# Worked example: minimum direct gap and effective hole mass of crystals that contain zirconium

Below you will find 14 crystals that contain zirconium, together with their minimum direct gap and effective hole mass. These numbers were calculated using SIESTA 5.4.2 and PBEsol. Note for beginners: the structures were not relaxed with the same method. That step was done beforehand with PBE.

\begin{tabular}{lrr}
\hline
crystal & minimum direct gap (eV) & hole mass (mₑ) \\
\hline
ZrSiC2 (P3m1) & 0.402 & 0.2 \\
Zr3HfSe8 (I-42m) & 0.678 & 0.3 \\
ZrPt2SnS8 (C2/m) & 0.792 & 0.9 \\
ZrSiC2 (R3m) & 0.966 & 0.8 \\
Ba3ZrSn2O9 (P4/mmm) & 1.300 & 1.4 \\
Zr2Pt2SiGe (R3m) & 1.588 & 0.5 \\
ZrSnPb2O6 (Pmm2) & 1.944 & 0.7 \\
ZrTiO4 (Cmmm) & 2.131 & 2.0 \\
Zr2GeO6 (P-3m1) & 2.151 & 1.0 \\
Li2ZrMoO6 (R3) & 2.646 & 2.0 \\
Sr3ZrSn2O9 (P-3m1) & 2.809 & 1.2 \\
ZrHfTi2O8 (Pm) & 3.395 & 1.8 \\
KScZr2O6 (Amm2) & 3.633 & 1.8 \\
KZr2BiO6 (Amm2) & 3.696 & 1.8 \\
\hline
\end{tabular}

Compare ZrTiO4 with Zr2GeO6. Their minimum direct gap is almost identical, at 2.131 eV and 2.151 eV, yet the effective hole mass is 2.0 mₑ for ZrTiO4 and 1.0 mₑ for Zr2GeO6. In most cases, a crystal whose minimum direct gap is larger also has a larger effective hole mass. Not every pair follows this. The effective hole mass of Zr2Pt2SiGe (0.5 mₑ) is smaller than that of ZrPt2SnS8 (0.9 mₑ), even though Zr2Pt2SiGe has a larger minimum direct gap, 1.588 eV against 0.792 eV.